This memo covers 12 crystals that contain europium. Their net spin moments per atom were calculated with VASP using r2SCAN, and the results are tabulated below. Before these calculations, all structures had been relaxed using PBEsol. The mean atomic mass column comes from the formula alone and involves no calculation.

| crystal | structure | net moment per atom (μB) | mean atomic mass (u) |
|---|---|---|---|
| EuCd2SbP | P3m1 | 1.39 | 105.90 |
| EuTe | rock salt | 3.50 | 139.78 |
| EuNbO3 | cubic perovskite | 1.33 | 58.57 |
| EuAl2 | cubic Laves | 2.35 | 68.64 |
| EuSe | rock salt | 3.50 | 115.47 |
| EuZrCl2O2 | P4mm | 1.16 | 57.68 |
| EuPd2Sn2 | P4/nmm | 1.39 | 120.44 |
| Eu2AgGe | Heusler | 3.42 | 121.11 |
| Eu4AgAuGe2 | P4/mmm | 3.40 | 132.24 |
| Eu2AuGe | Heusler | 3.38 | 143.38 |
| EuGeP2 | P3m1 | 1.70 | 71.63 |
| EuIn2Si2 | P4mm | 1.38 | 87.55 |

The data suggest that the mean atomic mass is generally higher for crystals with a larger net spin moment per atom. EuSe and Eu2AuGe are an exception: the net spin moment per atom of EuSe is larger (3.50 μB against 3.38 μB), but its mean atomic mass of 115.47 u is lower than that of Eu2AuGe (143.38 u). Splitting the table, the 4 crystals that contain germanium give a mean net spin moment per atom of 2.98 μB and the others 2.00 μB.